## Table of band gap and effective electron mass for crystals that contain selenium

Listed here are 13 crystals that contain selenium together with their band gap and effective electron mass, each obtained from a PBE calculation in the unnamed code.

```
crystal,structure,band gap (eV),electron mass (mₑ)
MgMnSe2,R3m,0.7,2.93
Na3NbSe4,I-43m,1.3,0.92
HfSeO5,Pnma,2.8,0.64
CaMnSe2,I4_1/amd,0.9,0.64
ScBiSeO2,Cmcm,1.0,0.55
Zr3HfSe8,P-4m2,0.4,0.52
SrSe,rock salt,2.3,0.40
Mg6ZnSe7,R-3m,1.0,0.32
Zn3Cd2PbSe6,Cm,1.2,0.29
MgMnSe2,Fd-3m,0.9,0.27
Mg5TeSe4,I-4m2,1.9,0.19
AlAgSe2,I-42d,1.1,0.13
Zn3Cd3Se5S,P3m1,0.7,0.08
```

At 2.93 mₑ, the effective electron mass of MgMnSe2 (R3m) is the largest listed here. The smallest value, 0.08 mₑ, is that of Zn3Cd3Se5S. No clear connection between the effective electron mass and the band gap can be seen among these crystals. Averaged over the 3 crystals that contain manganese, the effective electron mass is 1.28 mₑ, compared with 0.40 mₑ for the rest.